The table below lists the change in volume per atom, distance to the site's neighbours and substitution energy of 8 oxygen-doped crystals that contain nitrogen, as I calculated them with SevenNet-0+D3(BJ) in SevenNet.

```
crystal,crystal structure,defect,change in volume (%),mean distance to neighbours (Å),substitution energy (eV)
Si5GeN8,Pm,"O-doped, cell of 42 atoms",0.06,1.810,-1.6
Si3N4,P6_3/m,"O-doped, cell of 28 atoms",0.36,1.811,-1.2
Si3Ge3N8,Pm,"O-doped, cell of 28 atoms",0.15,1.837,-1.1
Si2GeN4,Pm,"O-doped, cell of 28 atoms",0.00,1.849,-1.3
AlN,P6_3/mmc,"O-doped, cell of 48 atoms",1.03,2.049,-2.4
GaN,zinc blende,"O-doped, cell of 32 atoms",1.62,2.057,-1.5
Al2Ga3InN6,Cm,"O-doped, cell of 24 atoms",1.13,2.089,-1.9
ScAlInN3,P3m1,"O-doped, cell of 48 atoms",-0.51,2.240,-2.7
```

Of the crystals listed, O-doped GaN has the largest change in volume per atom (1.62 %) and O-doped ScAlInN3 the smallest change in volume per atom (-0.51 %). Sorting the crystals by change in volume per atom does not bring their distance to the site's neighbours into any recognisable order. Separating out the 4 crystals that contain silicon gives a mean change in volume per atom of 0.14 % for them and 0.82 % for the rest.